Calculated density and volume per atom of elemental crystals

Using GPAW at the PBEsol+D3 level, we calculated the density and volume per atom of 10 elemental crystals. The results are tabulated below.

<table>
<tr><th>crystal</th><th>structure</th><th>density (g/cm³)</th><th>volume per atom (Å³)</th></tr>
<tr><td>C</td><td>P6_3/mmc</td><td>3.561</td><td>5.601</td></tr>
<tr><td>Al</td><td>fcc</td><td>2.814</td><td>15.922</td></tr>
<tr><td>P</td><td>Cmce</td><td>3.024</td><td>17.011</td></tr>
<tr><td>N</td><td>P4_2/mnm</td><td>1.209</td><td>19.241</td></tr>
<tr><td>Mg</td><td>I4/mmm</td><td>1.831</td><td>22.044</td></tr>
<tr><td>Sb</td><td>R-3m</td><td>6.958</td><td>29.057</td></tr>
<tr><td>I</td><td>Fmmm</td><td>5.396</td><td>39.051</td></tr>
<tr><td>Ca</td><td>bcc</td><td>1.657</td><td>40.162</td></tr>
<tr><td>Sr</td><td>bcc</td><td>2.857</td><td>50.925</td></tr>
<tr><td>Rb</td><td>bcc</td><td>1.707</td><td>83.125</td></tr>
</table>

- In this table, the density and the volume per atom show no clear relationship.
- For any crystal, the density equals the mean atomic mass over the volume per atom. When these are given in u and Å³, a factor of 1.6605 converts the ratio to g/cm³.
- Although the density of Al (2.814 g/cm³) is close to that of Sr (2.857 g/cm³), their volume per atom differs markedly: 15.922 Å³ against 50.925 Å³.
- Sb tops the table for density with 6.958 g/cm³, while N comes last with 1.209 g/cm³.